This table collects calculated values for 7 crystals that contain selenium. The properties shown are volume per atom, net spin moment per atom and density, and every value comes from PBE+D3(BJ) calculations in VASP.

```
crystal            volume per atom (Å³)  net moment per atom (μB)  density (g/cm³)
Fe2TeSe (P4/nmm)                  18.84                      0.93              7.0
VSe2 (R-3m)                       19.21                      0.15              6.0
VMoSe2S2 (P3m1)                   18.10                      0.13              5.6
ReMoSe4 (P-6m2)                   19.42                      0.04              8.5
Nb3MoSe4S4 (P3m1)                 19.61                      0.02              5.8
V2Mo2Se3S5 (P3m1)                 17.85                      0.14              5.4
VMoTe2Se2 (P3m1)                  21.75                      0.14              7.1
```

There is a tendency in the table: where the volume per atom is larger, the density is usually higher as well. It is a tendency, not a strict law, so some crystals may not follow it. Nb3MoSe4S4 does not follow this pattern. Its volume per atom of 19.61 Å³ is larger than the 18.84 Å³ of Fe2TeSe, yet its density, 5.8 g/cm³, is lower than that of Fe2TeSe (7.0 g/cm³).

Here is a simple rule worth remembering: density equals mean atomic mass over volume per atom. Taking the mass in u and the volume in Å³, a factor of 1.6605 converts the result to g/cm³. Of all the crystals in the table, ReMoSe4 has the highest density, at 8.5 g/cm³, and V2Mo2Se3S5 has the lowest density, at 5.4 g/cm³. Taking the mean density over the 3 crystals that contain sulfur gives 5.6 g/cm³. For the remaining crystals, the mean is 7.2 g/cm³.